Calculated volume per atom and Poisson's ratio for crystals of two elements

This table records the volume per atom and Poisson's ratio obtained for 10 crystals of two elements. All values were calculated with optB88-vdW in VASP.

```
crystal               volume per atom (Å³)  Poisson's ratio
FeIr3 (Cu3Au type)                  14.082           0.2600
NbRe2 (I4/mmm)                      16.081           0.3174
YIn3 (Cu3Au type)                   25.005           0.3103
Al2Au (antifluorite)                18.504           0.3378
CdBr2 (R-3m)                        29.398           0.3035
AlCo3 (Cu3Au type)                  11.306           0.3969
BN (wurtzite)                        5.963           0.1173
CO2 (Pa-3)                          13.624           0.2986
AlNi (P4/mmm)                       12.032           0.3125
Al3Co (Cu3Au type)                  13.601           0.2948
```

At 29.398 Å³, CdBr2 showed the largest volume per atom of the table. BN showed the smallest volume per atom, at 5.963 Å³. In these results, Poisson's ratio and volume per atom did not appear to be related in any clear way. A similar Poisson's ratio did not mean a similar volume per atom: CdBr2 and CO2 had 0.3035 and 0.2986, yet 29.398 Å³ and 13.624 Å³.